**Results for films that contain molybdenum: density of states near the Fermi level, work function and surface energy**

For 11 films that contain molybdenum, the table lists density of states near the Fermi level, work function and surface energy. These are calculated values, obtained with r2SCAN in VASP 6.6.1.

| crystal | crystal structure | film | DOS within 0.2 eV of the Fermi level (states/eV per atom) | work function (eV) | surface energy (J/m²) |
|---|---|---|---|---|---|
| NiMo2(101) | I4/mcm | 3.7 Å | 1.189 | 4.44 | 2.72 |
| TiMo(010) | Cmmm | 6.9 Å | 1.174 | 4.74 | 2.35 |
| WMo2(100) | Fmmm | 7.8 Å | 0.886 | 4.11 | 3.77 |
| NbMo(110) | CsCl type | 13.6 Å | 0.789 | 4.54 | 2.75 |
| Mo2C(10-10) | P-31m | 9.0 Å | 0.778 | 4.47 | 3.14 |
| W3Mo2(001) | C2/m | 14.9 Å | 0.591 | 3.79 | 3.55 |
| RuMoSi(110) | half-Heusler | 10.2 Å | 0.553 | 4.37 | 2.63 |
| TiMoN2(10-10) | P-3m1 | 4.9 Å | 0.500 | 4.33 | 1.95 |
| Ti2WMoC4(010) | C2/m | 6.1 Å | 0.452 | 4.14 | 3.13 |
| Ti5MoN6(100) | C2/m | 13.4 Å | 0.438 | 3.24 | 2.83 |
| Mo2O3(10-11) | R-3c | 9.7 Å | 0.330 | 3.94 | 2.35 |

Broadly, the larger the work function, the higher the density of states near the Fermi level, though the rule is not strict. The trend breaks down for RuMoSi(110) and WMo2(100). Although RuMoSi(110) has the larger work function of the two (4.37 eV and 4.11 eV), its density of states near the Fermi level is lower than that of WMo2(100) (0.553 states/eV per atom and 0.886 states/eV per atom). Of all the crystals here, TiMo(010) has the largest work function (4.74 eV) and Ti5MoN6(100) the smallest (3.24 eV).